The following minimum direct gaps of 9 crystals that contain silicon were calculated with GPAW at the PBE level. The crystal structures were relaxed beforehand with PBEsol. The mean atomic mass needs no calculation of the crystal and is derived from the formula alone.

\begin{tabular}{lrrr}
\hline
crystal & structure & mean atomic mass (u) & minimum direct gap (eV) \\
\hline
SiO2 & I4/mmm & 20.0 & 6.57 \\
LaScSi2O7 & C2 & 32.0 & 4.96 \\
HfSi3O8 & R3m & 32.6 & 4.55 \\
Li2SiPbO4 & P3\_121 & 39.1 & 3.21 \\
FeSi & P2\_13 & 42.0 & 0.17 \\
SiGe3 & P6\_3mc & 61.5 & 0.24 \\
Si5Ge6Pb & C2 & 65.3 & 0.54 \\
Si2Ge3Sn & I-4m2 & 65.5 & 0.21 \\
Cs2SiP2 & Ibam & 71.2 & 1.68 \\
\hline
\end{tabular}

The minimum direct gap of SiO2, 6.57 eV, is the largest minimum direct gap listed, while that of FeSi, 0.17 eV, is the smallest minimum direct gap. Where the mean atomic mass is higher, the minimum direct gap is mostly smaller. Cs2SiP2 and FeSi go against this tendency: Cs2SiP2 has the higher mean atomic mass (71.2 u against 42.0 u), yet its minimum direct gap is larger (1.68 eV against 0.17 eV).